## Results for crystals that contain nitrogen: minimum direct gaps

We calculate the minimum direct gaps of 10 crystals that contain nitrogen with LDA, using VASP 6.6.1, and collect the results in the table below. We first relax all structures with rVV10 and then run the calculations on them. The mean atomic mass does not come from the calculations. It follows from the formula.

```
crystal      structure  minimum direct gap (eV)  mean atomic mass (u)
AlB2N3             R32                    2.159                 15.10
AlGa2B2N5         Imm2                    2.836                 25.81
AlB3N4             R3m                    0.246                 14.43
AlBN2             Amm2                    2.586                 16.45
AlBN2             C2/m                    2.834                 16.45
ScB3N4            Amm2                    0.506                 16.68
AlGaBN3          P-3m1                    1.635                 24.92
H15C7N2ClO4         P1                    4.308                  7.82
AlB3N4            Amm2                    2.595                 14.43
AlB2N3            C2/m                    2.768                 15.10
```

- The minimum direct gap is largest for H15C7N2ClO4, at 4.308 eV, and smallest for AlB3N4 (R3m), at 0.246 eV.
- We find no clear connection between the mean atomic mass and the minimum direct gap here.
- AlBN2 (C2/m) and ScB3N4 have nearly the same mean atomic mass (16.45 u and 16.68 u), but clearly different values of the minimum direct gap (2.834 eV and 0.506 eV).

These calculations do not show whether all of these crystals can be made, and some of them exist only on paper.